# Mean nearest-neighbour distance, density, formation energy and band gap for crystals of space group P2/c

Below are mean nearest-neighbour distance, density, formation energy and band gap of 10 crystals of space group P2/c. All values were calculated with r2SCAN in VASP 6.6.1.

| crystal | mean nearest-neighbour distance (Å) | density (g/cm³) | formation energy (eV/atom) | band gap (eV) |
|---|---|---|---|---|
| SiGeSn2 | 2.5727 | 5.0 | 0.192 | 0.0 |
| Sc3InN4 | 2.2323 | 5.4 | -1.625 | 1.5 |
| TiMoSi4 | 2.5014 | 5.2 | -0.449 | 0.0 |
| HfTiO | 2.1971 | 9.8 | -1.928 | 0.0 |
| LaNbO4 | 1.9947 | 5.9 | -3.484 | 3.9 |
| Co2CuPtO4 | 1.9057 | 9.1 | -1.075 | 0.0 |
| NbInO4 | 1.9555 | 6.2 | -2.557 | 3.7 |
| ZrHfSi4 | 2.6324 | 6.5 | -0.499 | 0.0 |
| AgAuSn8 | 2.9002 | 8.1 | 0.086 | 0.0 |
| TaFeO4 | 1.9369 | 7.6 | -2.518 | 1.4 |

- Crystals with a higher formation energy mostly have a larger mean nearest-neighbour distance as well.
- Compare Co2CuPtO4 and LaNbO4: the formation energy is higher for Co2CuPtO4 (-1.075 eV/atom, against -3.484 eV/atom), but the mean nearest-neighbour distance is smaller (1.9057 Å, against 1.9947 Å).
- Mean nearest-neighbour distance ranges from 1.9057 Å for Co2CuPtO4 to 2.9002 Å for AgAuSn8.